We calculated the lattice parameter c and density of 7 crystals of space group I4/mcm that contain cobalt with HSE06, running the calculations in the unnamed code. The table gathers the results. One column needs no calculation at all: the mean atomic mass comes straight from the formula.

| crystal | mean atomic mass (u) | c (Å) | density (g/cm³) |
|---|---|---|---|
| CoPb2 | 157.8 | 5.6167 | 12.895 |
| Ta2Co | 140.3 | 5.0045 | 15.293 |
| Hf2Co | 138.6 | 5.5853 | 12.826 |
| CoSn2 | 98.8 | 5.4068 | 9.269 |
| CoMo2 | 83.6 | 4.7750 | 10.204 |
| CoGe2 | 68.1 | 4.9727 | 8.410 |
| V2Co | 53.6 | 4.7279 | 7.314 |

In this table, lattice parameter c and mean atomic mass tend to move in the same direction, with a larger lattice parameter c in most cases pairing with a higher mean atomic mass. The trend breaks for Hf2Co and Ta2Co: Hf2Co has a larger lattice parameter c (5.5853 Å, against 5.0045 Å for Ta2Co), but the mean atomic mass of Hf2Co is lower, at 138.6 u against 140.3 u.